### Formation energy, product of resistivity and mean free path and volume per atom of crystals of two elements

Given below are formation energy, product of resistivity and mean free path and volume per atom of 14 crystals of two elements, as calculated with PBEsol using VASP 6.6.1.

```json
[
  {"crystal": "PtSb (NiAs type)", "formation energy (eV/atom)": -0.4231, "resistivity × mean free path (×10⁻¹⁶ Ω m²)": 10.531, "volume per atom (Å³)": 20.56},
  {"crystal": "IrSn (NiAs type)", "formation energy (eV/atom)": -0.2318, "resistivity × mean free path (×10⁻¹⁶ Ω m²)": 11.159, "volume per atom (Å³)": 19.22},
  {"crystal": "LaPt5 (P6/mmm)", "formation energy (eV/atom)": -0.7358, "resistivity × mean free path (×10⁻¹⁶ Ω m²)": 10.621, "volume per atom (Å³)": 18.25},
  {"crystal": "Ta3V (Fm-3m)", "formation energy (eV/atom)": 0.0528, "resistivity × mean free path (×10⁻¹⁶ Ω m²)": 4.105, "volume per atom (Å³)": 16.58},
  {"crystal": "Au3Pt (P-6m2)", "formation energy (eV/atom)": 0.0271, "resistivity × mean free path (×10⁻¹⁶ Ω m²)": 9.038, "volume per atom (Å³)": 16.46},
  {"crystal": "ZrSi2 (Fddd)", "formation energy (eV/atom)": -0.6676, "resistivity × mean free path (×10⁻¹⁶ Ω m²)": 12.896, "volume per atom (Å³)": 16.21},
  {"crystal": "LuPd3 (Cu3Au type)", "formation energy (eV/atom)": -0.9407, "resistivity × mean free path (×10⁻¹⁶ Ω m²)": 12.049, "volume per atom (Å³)": 16.07},
  {"crystal": "Ti3Mo2 (R-3m)", "formation energy (eV/atom)": -0.1170, "resistivity × mean free path (×10⁻¹⁶ Ω m²)": 8.679, "volume per atom (Å³)": 15.71},
  {"crystal": "PtW3 (Cu3Au type)", "formation energy (eV/atom)": -0.0242, "resistivity × mean free path (×10⁻¹⁶ Ω m²)": 6.060, "volume per atom (Å³)": 15.41},
  {"crystal": "PdRh (P4/mmm)", "formation energy (eV/atom)": 0.1067, "resistivity × mean free path (×10⁻¹⁶ Ω m²)": 3.994, "volume per atom (Å³)": 14.00},
  {"crystal": "PtRu2 (P6_3/mmc)", "formation energy (eV/atom)": 0.0213, "resistivity × mean free path (×10⁻¹⁶ Ω m²)": 5.059, "volume per atom (Å³)": 13.93},
  {"crystal": "Ir2N (antifluorite)", "formation energy (eV/atom)": 1.3984, "resistivity × mean free path (×10⁻¹⁶ Ω m²)": 6.650, "volume per atom (Å³)": 12.49},
  {"crystal": "NiCu3 (P4/mmm)", "formation energy (eV/atom)": 0.0103, "resistivity × mean free path (×10⁻¹⁶ Ω m²)": 7.045, "volume per atom (Å³)": 11.06},
  {"crystal": "CrH2 (fluorite)", "formation energy (eV/atom)": -0.0299, "resistivity × mean free path (×10⁻¹⁶ Ω m²)": 4.922, "volume per atom (Å³)": 5.51}
]
```

The largest product of resistivity and mean free path is found for ZrSi2 (12.896 ×10⁻¹⁶ Ω m²), the smallest for PdRh (3.994 ×10⁻¹⁶ Ω m²). Where the formation energy is higher, the product of resistivity and mean free path is usually smaller.

Compare Au3Pt (formation energy 0.0271 eV/atom, product of resistivity and mean free path 9.038 ×10⁻¹⁶ Ω m²) with CrH2 (formation energy -0.0299 eV/atom, product of resistivity and mean free path 4.922 ×10⁻¹⁶ Ω m²). Au3Pt has the higher formation energy, yet the larger product of resistivity and mean free path. The tendency is also broken by Ir2N and Ta3V. The formation energy of Ir2N is higher than that of Ta3V (1.3984 eV/atom compared with 0.0528 eV/atom), yet Ir2N shows a larger product of resistivity and mean free path (6.650 ×10⁻¹⁶ Ω m² compared with 4.105 ×10⁻¹⁶ Ω m²).